Calculations with PBE in GPAW gave the densities of states near the Fermi level listed here. The table holds 10 crystals of space group P3m1. These calculations start from structures relaxed with rev-vdW-DF2. Unlike the other columns, the mean atomic mass is not computed. The formula gives it.

```
crystal	DOS within 0.2 eV of the Fermi level (states/eV per atom)	mean atomic mass (u)
ZrCuGe2O5	0.22	42.22
ScGe2SbO5	0.23	43.55
InGe2SbO5	0.32	51.31
AuGe2SbO5	0.34	60.44
Si3GePb2C4	0.15	61.93
PtWSnS6	0.16	76.67
MgGe2SnTe5	0.61	102.92
ScInGe2Te5	0.42	104.78
GaInSbI	0.37	108.30
Pt3Se5S	0.20	112.46
```

In this table, density of states near the Fermi level and mean atomic mass show no clear relation. The highest density of states near the Fermi level in the table belongs to MgGe2SnTe5. The lowest belongs to Si3GePb2C4.